For 13 crystals that contain silicon, we calculated the minimum direct gap and effective electron mass. The calculations used revTPSS and were carried out in VASP 6.6.1. Before these calculations, the structures had already been relaxed with PBEsol. No calculation was needed for the mean atomic mass. The chemical formula fixes it.

| crystal | structure | minimum direct gap (eV) | mean atomic mass (u) | electron mass (mₑ) |
|---|---|---|---|---|
| SiGeSn2O8 | I-4 | 1.811 | 38.84 | 0.21 |
| SiGeSn2O8 | Pm | 1.689 | 38.84 | 0.23 |
| SiC | wurtzite | 3.891 | 20.05 | 0.35 |
| Si5SnC6 | R3 | 2.470 | 27.60 | 0.37 |
| LaAlSi2O7 | C2 | 4.822 | 30.37 | 0.46 |
| LaLuSi2O7 | C2 | 4.839 | 43.82 | 0.48 |
| ZrSiC2 | P3m1 | 0.722 | 35.83 | 0.53 |
| SiAs2O7 | P6_3/m | 3.400 | 28.99 | 0.54 |
| Hf2Si3C5 | R3m | 1.183 | 50.13 | 0.69 |
| HfTi2SiO8 | Pmm2 | 2.189 | 35.86 | 0.79 |
| TiSiO4 | Cmmm | 1.212 | 23.32 | 0.82 |
| HfSi2SnO8 | P3m1 | 3.299 | 40.11 | 1.09 |
| LaScSi2O7 | C2 | 5.125 | 32.00 | 1.95 |

Of all the crystals here, LaScSi2O7 has the largest minimum direct gap, at 5.125 eV. ZrSiC2 has the smallest, at 0.722 eV. For this set of crystals, the minimum direct gap does not track the mean atomic mass. The mean minimum direct gap comes to 4.929 eV for the 3 crystals that contain lanthanum. It comes to 2.187 eV for all the others.